**Ionisation energy and minimum direct gap of films with (110) faces**

For 11 films with (110) faces, the ionisation energy and minimum direct gap were calculated with LDA using VASP 6.6.1. The results are collected in the following table.

\begin{tabular}{lrrrr}
\hline
crystal & crystal structure & film & ionisation energy (eV) & minimum direct gap (eV) \\
\hline
ZrSnS4(110) & Imma & 5.1 Å & 6.16 & 0.94 \\
GaN(110) & zinc blende & 7.9 Å & 6.02 & 1.71 \\
AlN(110) & zinc blende & 9.2 Å & 5.91 & 2.98 \\
InP(110) & zinc blende & 6.2 Å & 5.36 & 0.98 \\
In3AsP2(110) & – & 12 Å, As at the surface & 5.12 & 0.92 \\
Ge(110) & Ia-3 & 4.9 Å, H-capped & 4.97 & 1.50 \\
SnC(110) & zinc blende & 8.9 Å, H-capped & 4.67 & 1.87 \\
Pb5SeS4(110) & I4/mmm & 5.9 Å & 4.48 & 1.21 \\
In5Bi2Sb3(110) & – & 11 Å, Bi at the surface & 4.37 & 0.46 \\
KNaH2(110) & P4/mmm & 7.7 Å & 3.89 & 2.71 \\
CsKO(110) & half-Heusler & 4.7 Å & 2.59 & 1.15 \\
\hline
\end{tabular}

Knowledge of the ionisation energy of a crystal in this table gives little indication of its minimum direct gap. Among the entries, ZrSnS4(110) has the highest ionisation energy, at 6.16 eV, and CsKO(110) has the lowest ionisation energy, at 2.59 eV.